Below are mean nearest-neighbour distance, formation energy and maximum zone-centre phonon frequency without LO shift of 12 crystals of space group P4/mmm. All values were calculated with PET-OMat-S using UPET 0.3.1.

| crystal | mean nearest-neighbour distance (Å) | formation energy (eV/atom) | max. phonon at Γ, no LO shift (cm⁻¹) |
|---|---|---|---|
| GaAlN2 | 2.09 | -0.63 | 628 |
| Re6GePbC2 | 2.24 | 0.65 | 762 |
| SmTi2AlN | 2.35 | -0.76 | 544 |
| LiCo4Bi2P | 2.39 | -0.06 | 413 |
| Co2SiGe | 2.47 | -0.23 | 343 |
| MnAl2Ni3 | 2.50 | -0.46 | 341 |
| Zn3SnS4 | 2.51 | -0.41 | 282 |
| TiFe3 | 2.51 | -0.19 | 302 |
| MnZn2Au | 2.69 | -0.09 | 214 |
| TaRhW2 | 2.72 | 0.03 | 222 |
| Cs2CdPbBr6 | 3.09 | -1.41 | 150 |
| RbNaSn2I6 | 3.38 | -0.89 | 112 |

As a rule, the entries with higher maximum zone-centre phonon frequencies without LO shift show smaller mean nearest-neighbour distances. The trend breaks for Re6GePbC2 and GaAlN2. Although the maximum zone-centre phonon frequency without LO shift of Re6GePbC2 is higher, at 762 cm⁻¹ against 628 cm⁻¹, its mean nearest-neighbour distance of 2.24 Å is larger than the 2.09 Å of GaAlN2.

The maximum zone-centre phonon frequency without LO shift ranges from 112 cm⁻¹ for RbNaSn2I6 to 762 cm⁻¹ for Re6GePbC2. Averaged over the 3 crystals that contain aluminium, the maximum zone-centre phonon frequency without LO shift is 504 cm⁻¹. The remaining entries average 311 cm⁻¹.